Computed basal-plane phonon-limited hole mobility at 300 K, c-axis phonon-limited electron mobility at 300 K and minimum direct gap of crystals of space group I4/mmm

The following table summarizes calculated basal-plane phonon-limited hole mobility at 300 K, c-axis phonon-limited electron mobility at 300 K and minimum direct gap for 7 crystals of space group I4/mmm. The calculations employed r2SCAN as implemented in VASP. For the mobility, the bands were fitted to HSE06 in VASP, and the electron–phonon couplings come from a GGA in Quantum ESPRESSO. The mean atomic mass listed in the table is derived from the composition rather than from the calculations.

```
crystal,basal-plane phonon-limited hole mobility at 300 K (cm²/(V s)),c-axis phonon-limited electron mobility at 300 K (cm²/(V s)),mean atomic mass (u),minimum direct gap (eV)
InO,8.38,1150.8,65,1.1
Si,954.22,871.9,28,0.6
BaMg2As2,20.67,109.5,67,1.4
BaMg2P2,23.81,104.6,50,1.6
BaMg2Sb2,11.20,55.2,86,1.0
Hf2N2O,112.40,2.5,80,2.7
Zr2N2O,107.86,2.0,45,2.4
```

A higher c-axis phonon-limited electron mobility at 300 K is, for the most part, accompanied by a smaller minimum direct gap. One departure from the trend concerns BaMg2As2 and BaMg2Sb2: the c-axis phonon-limited electron mobility at 300 K of BaMg2As2 is higher (109.5 cm²/(V s) versus 55.2 cm²/(V s)), yet its minimum direct gap (1.4 eV) is larger than that of BaMg2Sb2 (1.0 eV). For BaMg2P2 104.6 cm²/(V s), BaMg2As2 109.5 cm²/(V s), BaMg2Sb2 55.2 cm²/(V s), the c-axis phonon-limited electron mobility at 300 K follows no single direction across the steps down the group. Among the crystals considered, InO has the highest c-axis phonon-limited electron mobility at 300 K (1150.8 cm²/(V s)), while Zr2N2O has the lowest (2.0 cm²/(V s)).